### Films that contain phosphorus and their band gap and ionisation energy

We consider 9 films that contain phosphorus. Their band gap and ionisation energy were calculated with the unnamed code at the r2SCAN level and are listed below. Before the present calculations, all structures were relaxed with PBEsol.

| crystal | crystal structure | film | band gap (eV) | ionisation energy (eV) |
|---|---|---|---|---|
| SbPO4(010) | P2_1/m | 18.2 Å | 4.088 | 7.01 |
| In4As2PN(11-20) | R3m | 4.1 Å | 1.877 | 5.57 |
| Ga5InP6(010) | Cm | 17.5 Å | 1.260 | 5.54 |
| Ga2AsP(110) | I-42d | 5.9 Å | 0.489 | 5.39 |
| AlGa4As4P(010) | Cm | 7.9 Å | 1.321 | 5.37 |
| In2AsP(11-20) | R3m | 6.3 Å | 0.735 | 5.25 |
| AsP(11-20) | – | 9 Å, As at the surface | 0.311 | 5.11 |
| Ga3InSb2AsP(010) | Cm | 8.4 Å | 1.128 | 5.03 |
| AlIn2SbP2(010) | Imm2 | 10.6 Å | 0.619 | 4.83 |

The ionisation energy is highest for SbPO4(010), at 7.01 eV, and lowest for AlIn2SbP2(010), at 4.83 eV. As the band gap increases, the ionisation energy mostly increases too. Not every pair follows this pattern. For Ga3InSb2AsP(010) the band gap is 1.128 eV and for Ga2AsP(110) it is 0.489 eV, so Ga3InSb2AsP(010) has the larger band gap, yet the ionisation energy of Ga3InSb2AsP(010), 5.03 eV, is lower than the 5.39 eV of Ga2AsP(110).